### Crystals that contain magnesium: volume per atom and formation energy

We calculated the volume per atom and formation energy of 13 crystals that contain magnesium. The method was PBE+D3(BJ), and the program was SIESTA. The mean atomic mass is not a calculated result. It follows directly from the chemical formula.

| crystal | structure | mean atomic mass (u) | volume per atom (Å³) | formation energy (eV/atom) |
|---|---|---|---|---|
| Mg2Hg2Te3Se | Pm | 113.9 | 31.84 | -0.50 |
| Mg2Zn2Te3Se | Pm | 80.1 | 28.87 | -0.56 |
| Mg6Te4SeS | C222 | 63.9 | 30.22 | -0.96 |
| Mg3Zn2Se5 | Immm | 59.9 | 19.54 | -0.98 |
| MgZnCdS3 | Cmc2_1 | 49.7 | 22.63 | -0.99 |
| MgZn2SnO4 | C2/m | 42.2 | 11.82 | -1.57 |
| MgZn2CdO4 | Pm | 41.4 | 13.15 | -1.68 |
| MgZnCdO3 | Cmc2_1 | 41.7 | 13.35 | -1.73 |
| Mg3As2O8 | P2_1/c | 27.0 | 13.58 | -1.91 |
| MgGeO3 | R32 | 29.0 | 9.97 | -2.14 |
| Mg3SnO4 | Cmmm | 32.0 | 11.51 | -2.22 |
| Mg3Zn2O5 | Immm | 28.4 | 9.59 | -2.44 |
| Mg3P2O8 | P2_1/c | 20.2 | 12.32 | -2.57 |

There is a tendency for volume per atom and formation energy to move in the same direction. Crystals with a larger volume per atom mostly show a higher formation energy. Compare Mg3As2O8 with MgZn2SnO4. The volume per atom is 13.58 Å³ for Mg3As2O8 and 11.82 Å³ for MgZn2SnO4. The formation energy, however, is -1.91 eV/atom for Mg3As2O8 and -1.57 eV/atom for MgZn2SnO4, so that of Mg3As2O8 is lower. Of the crystals listed, 3 contain tellurium. These have a mean volume per atom of 30.31 Å³, compared with 13.75 Å³ for the remainder.

Calculations of this kind do not show whether all of these crystals can be made. Some of them exist only on paper.